The table below holds 15 point defects in crystals that contain oxygen. Its columns give the gap between filled and empty levels and maximum atomic spin moment. The values come from calculations with HSE06@PBE in GPAW. Before these calculations, all structures had been relaxed with PBE.

```
crystal      crystal structure                                                                 defect  gap between filled and empty levels (eV)  max. spin moment of an atom (μB)
Al2P3H3O9               P6_3/m                                              F-doped, cell of 34 atoms                                       2.9                             0.256
AlGaO3                      Cm                                                                8.33% N                                       2.9                             0.296
MgO                  rock salt                                       H interstitial, cell of 33 atoms                                       2.5                             0.191
MgZnGeO4            I2_12_12_1                                           Ge vacancy, cell of 27 atoms                                       2.4                             0.480
TaNbAl2N4O2                 P1                                                                  25% C                                       2.1                             0.210
K2TaNbO6                P4/mmm                                             Ru-doped, cell of 40 atoms                                       2.0                             1.772
Ge2N2O                  Cmc2_1                                           Ge vacancy, cell of 29 atoms                                       1.8                             0.436
SiGeN2O                     Cm                                           Si vacancy, cell of 29 atoms                                       1.8                             0.393
HfO2                  P4_2/nmc    Hf vacancy, +1% biaxial strain in the (001) plane, cell of 23 atoms                                       1.6                             0.411
ZrHfO4                   P-4m2  Zr vacancy, +2.4% biaxial strain in the (001) plane, cell of 23 atoms                                       1.6                             0.398
Al2SiO5                    P-1                             Si vacancy (site 2 of 2), cell of 31 atoms                                       1.6                             0.527
Si3SnO8                   Immm                                             Ag-doped, cell of 48 atoms                                       1.4                             0.399
Li2ZrWO6                    R3                                                                8.33% N                                       1.3                             0.248
NaGaSi2O6                 C2/c                                                               12.5% Sb                                       1.2                             0.201
Y3TaO7                    Cmcm                                                               16.7% Zr                                       1.1                             0.492
```

The maximum atomic spin moment does not follow the gap between filled and empty levels in any clear way. Neither rises nor falls with the other. Of all crystals in the table, Ru-doped K2TaNbO6 has the largest maximum atomic spin moment, at 1.772 μB. The smallest maximum atomic spin moment belongs to the H interstitial in MgO, at 0.191 μB. Split the table into two groups. The 3 crystals that contain tantalum average 0.825 μB in maximum atomic spin moment. The rest average 0.353 μB.